The table below lists the density of states near the Fermi level and work function of 20 films with (100) faces, calculated with r2SCAN in VASP. The crystal structures used here had been relaxed beforehand with PBE.

```
crystal	crystal structure	film	DOS within 0.2 eV of the Fermi level (states/eV per atom)	work function (eV)
CoNiSi(100)	Pmn2_1	3.7 Å	1.355	4.7
NbNi3(100)	I4/mmm	5.5 Å	1.160	4.5
Zr10Zn3Au2(100)	–	8 Å, Au at the surface	1.071	3.6
Zr2Zn(100)	I4/mmm	8.2 Å	1.057	3.4
Ni3Pd2(100)	C2/m	11.2 Å	0.901	4.6
AlCoCu(100)	I4mm	7.2 Å	0.864	4.3
Ni3Mo(100)	Pmmn	4.2 Å	0.826	5.1
PdIrGe(100)	P4/nmm	5.8 Å	0.697	4.9
LaNi2P2(100)	I4/mmm	8.0 Å	0.649	3.9
TaMoN(100)	P4/nmm	6.2 Å	0.643	3.8
ZrGa3(100)	I4/mmm	3.9 Å	0.631	4.0
HfPtGe2(100)	Pmn2_1	7.7 Å	0.609	4.4
VAl3(100)	I4/mmm	9.4 Å	0.592	4.4
BaPd2As2(100)	I4/mmm	4.5 Å	0.511	3.4
LuNi2B2C(100)	I4/mmm	6.9 Å	0.492	4.3
SnBi(100)	I-4m2	15.5 Å	0.491	4.2
Al2CuAg(100)	Imm2	4.4 Å	0.489	4.4
GaAu(100)	Pnma	9.3 Å	0.359	4.4
GaSb(100)	I-4m2	8.3 Å	0.356	4.6
AlSb(100)	I-4m2	5.5 Å	0.292	4.2
```

No clear relation between work function and density of states near the Fermi level shows up in this table. If we split the table into crystals that contain zirconium and those that do not, the 3 in the first group have a mean work function of 3.7 eV and the rest a mean of 4.4 eV.